### Calculated surface energy and mean nearest-neighbour distance of films with (11-20) faces

This table gathers calculated values of the surface energy and mean nearest-neighbour distance for 12 films with (11-20) faces. All of them come from PET-MAD-S 1.6 calculations run in UPET 0.3.1.

| crystal | crystal structure | film | surface energy (J/m²) | mean nearest-neighbour distance (Å) |
|---|---|---|---|---|
| CdTe(11-20) | wurtzite | 11.7 Å | 0.2 | 2.80 |
| CaAlAs(11-20) | P3m1 | 9.9 Å | 0.8 | 2.67 |
| ZnCdTe2(11-20) | R3m | 4.5 Å | 0.2 | 2.62 |
| Cd2PI(11-20) | P3m1 | 8.7 Å | 0.3 | 2.58 |
| CuPt(11-20) | R-3m | 6.8 Å | 2.2 | 2.56 |
| Al3Cu3Ag(11-20) | R3m | 6.9 Å | 1.2 | 2.55 |
| MgCdSe2(11-20) | P3m1 | 8.6 Å | 0.4 | 2.55 |
| AlInSbAs(11-20) | P3m1 | 8.7 Å | 0.5 | 2.53 |
| Mg2TeS(11-20) | P3m1 | 6.4 Å | 0.4 | 2.52 |
| ZrTiCS(11-20) | R3m | 8.4 Å | 2.2 | 2.23 |
| CaSb2O6(11-20) | P-31m | 10.5 Å | 1.5 | 2.00 |
| Cr2CO(11-20) | P-6m2 | 8.2 Å | 2.3 | 1.95 |

Of the crystals in the table, CdTe(11-20) has the largest mean nearest-neighbour distance, at 2.80 Å, and Cr2CO(11-20) the smallest mean nearest-neighbour distance, at 1.95 Å. In general, a higher surface energy goes along with a smaller mean nearest-neighbour distance in these crystals, with some exceptions. The tendency does not hold for CuPt(11-20) and Mg2TeS(11-20). Here the crystal with the higher surface energy is CuPt(11-20) (2.2 J/m² against 0.4 J/m²), but the mean nearest-neighbour distance of CuPt(11-20) (2.56 Å) is larger than that of Mg2TeS(11-20) (2.52 Å).